Calculated band gaps for crystals that contain oxygen

The values in the following table are the band gaps of 10 crystals that contain oxygen. I obtained them from WC calculations carried out in GPAW. The structures used here had been relaxed beforehand with r2SCAN, not with the method of the calculations themselves. Unlike the other columns, the mean atomic mass comes from the formula and not from any calculation. Measured band gaps are usually larger than those calculated with WC.

| crystal | mean atomic mass (u) | band gap (eV) |
|---|---|---|
| SrCaZr2O6 (I-42m) | 41 | 3.7 |
| Ti2GeSnO8 (P3) | 35 | 3.7 |
| GeO2 (P4_12_12) | 35 | 3.5 |
| Ca6GeO8 (Fm-3m) | 29 | 2.7 |
| TiO2 (Pbca) | 27 | 2.3 |
| AlInO3 (Cm) | 38 | 2.0 |
| SiCO4 (P-3m1) | 17 | 2.0 |
| Ge3SnO8 (C2/m) | 39 | 1.3 |
| CsVMo2O8 (P-3m1) | 42 | 0.0 |
| Ti3PO2 (P-3m1) | 34 | 0.0 |

I find no clear connection between mean atomic mass and band gap among these crystals.